# Films with (001) faces, calculated mean nearest-neighbour distance, surface energy, minimum direct gap and ionisation energy

The mean nearest-neighbour distance, surface energy, minimum direct gap and ionisation energy of 11 films with (001) faces were calculated with PBEsol in VASP and are listed below.

```
crystal         crystal structure    film  mean nearest-neighbour distance (Å)  surface energy (J/m²)  minimum direct gap (eV)  ionisation energy (eV)
CO2(001)                 P4_12_12   7.0 Å                                 1.32                 -0.374                      5.5                   9.119
LiInSi2O6(001)               C2/c  10.1 Å                                 1.69                  1.306                      1.6                   6.073
Ti2GeO6(001)                   C2  17.8 Å                                 1.75                  1.559                      3.4                   7.062
YNbO4(001)                   P2/c   5.3 Å                                 1.92                  0.941                      4.1                   7.269
CaTiO3(001)                  Pnma  10.7 Å                                 1.95                  1.048                      2.7                   6.186
ZrO2(001)                P4_2/mnm   4.9 Å                                 2.00                  2.174                      2.5                   4.686
Mg4ZnO5(001)                 Immm   7.5 Å                                 2.03                  2.356                      1.5                   4.591
BaLa2ZrO6(001)             P2_1/c  12.0 Å                                 2.15                  0.608                      2.7                   4.224
YN(001)                 rock salt   4.9 Å                                 2.25                  1.087                      0.5                   2.953
Li9BiSb2(001)                Immm   6.9 Å                                 2.72                  0.645                      0.4                   3.979
RbCl(001)               rock salt  13.1 Å                                 3.25                  0.115                      4.8                   6.050
```

In most cases, the crystal with the larger mean nearest-neighbour distance has the lower ionisation energy. RbCl(001) and BaLa2ZrO6(001) go against this. RbCl(001) has the larger mean nearest-neighbour distance (3.25 Å against 2.15 Å), yet its ionisation energy is higher: 6.050 eV against 4.224 eV. The mean nearest-neighbour distance is largest for RbCl(001) (3.25 Å) and smallest for CO2(001) (1.32 Å).